Calculations with r2SCAN in VASP supply the effective hole mass and mean nearest-neighbour distance of 10 crystals that contain tantalum, which the following table sets side by side. We take the mean atomic mass straight from each formula rather than from the calculations.

| crystal | hole mass (mₑ) | mean atomic mass (u) | mean nearest-neighbour distance (Å) |
|---|---|---|---|
| TaVO5 (Pmm2) | 2.4 | 44.56 | 1.799 |
| NaLiTa2O6 (R3) | 2.5 | 48.78 | 1.982 |
| Ta3N5 (Cmcm) | 0.6 | 76.61 | 1.998 |
| TaAlO4 (Cmmm) | 1.6 | 45.32 | 1.939 |
| CaLi2Ta2O7 (I4/mmm) | 1.6 | 43.99 | 2.026 |
| TaInO4 (Cmmm) | 1.9 | 59.96 | 2.008 |
| LaTaPb2O6 (C2/m) | 0.9 | 83.03 | 2.129 |
| TaAlPb2O6 (Pmm2) | 0.5 | 71.83 | 2.072 |
| SrTaNO2 (P4mm) | 0.5 | 62.91 | 2.088 |
| La2TaNbO8 (P2) | 1.9 | 56.64 | 2.001 |

Where the mean nearest-neighbour distance is larger, the effective hole mass tends to be smaller. The trend does not hold for CaLi2Ta2O7 and Ta3N5. The mean nearest-neighbour distance of CaLi2Ta2O7 (2.026 Å) exceeds that of Ta3N5 (1.998 Å), while the effective hole mass of CaLi2Ta2O7 (1.6 mₑ) is larger than the 0.6 mₑ of Ta3N5. Ta3N5 and La2TaNbO8 have nearly the same mean nearest-neighbour distance, 1.998 Å and 2.001 Å, but clearly different effective hole masses, 0.6 mₑ and 1.9 mₑ.